**Calculated band gap and Poisson's ratio for crystals that contain selenium**

We calculated the band gap and Poisson's ratio of 8 crystals that contain selenium with PBEsol, using VASP 6.6.1. The results are summarized in the table.

| crystal | structure | band gap (eV) | Poisson's ratio |
|---|---|---|---|
| Zn4TeSe2S | I-42m | 1.29 | 0.30 |
| SnSe | rock salt | 0.00 | 0.27 |
| BaPbSe2 | P4/mmm | 0.98 | 0.29 |
| YSe | rock salt | 0.00 | 0.33 |
| Te5Se | P1 | 0.00 | 0.24 |
| SrAg2Se2 | P-3m1 | 0.41 | 0.36 |
| Hg4TeSe3 | Cmmm | 0.00 | 0.36 |
| ZrSnSe2S2 | C2 | 0.93 | 0.29 |

In this table, the band gap and the Poisson's ratio show no clear relation to each other.